Here are 10 crystals that contain hydrogen with their density and volume per atom. The values come from PBE calculations run in VASP. The mean atomic mass doesn't come out of the calculations at all. It is fixed by the formula.

\begin{tabular}{lrrr}
\hline
crystal & mean atomic mass (u) & density (g/cm³) & volume per atom (Å³) \\
\hline
Tl8H (P-6m2) & 181.8 & 10.37 & 29.1 \\
Hg2H (F-43m) & 134.1 & 6.90 & 32.3 \\
Tl3Ge2H (P-6m2) & 126.6 & 7.89 & 26.6 \\
LaH (P3\_1) & 70.0 & 5.61 & 20.7 \\
CsH (CsCl type) & 67.0 & 3.88 & 28.6 \\
SnH (CsCl type) & 59.9 & 6.47 & 15.4 \\
Al2H (R-3m) & 18.3 & 1.33 & 22.9 \\
Na2H (P4mm) & 15.7 & 1.14 & 22.8 \\
TiH5 (P-62m) & 8.8 & 2.77 & 5.3 \\
Li2H (Pmmn) & 5.0 & 0.70 & 11.7 \\
\hline
\end{tabular}

Going up in volume per atom, the mean atomic mass mostly goes up as well: a larger volume per atom tends to come with a higher mean atomic mass. It doesn't hold for Al2H and LaH. With 22.9 Å³ against 20.7 Å³, Al2H has the larger volume per atom of the two, yet its mean atomic mass (18.3 u) is lower than that of LaH (70.0 u). Na2H also goes against the trend when compared with SnH. Its volume per atom is larger at 22.8 Å³ against 15.4 Å³, while its mean atomic mass is lower at 15.7 u against 59.9 u.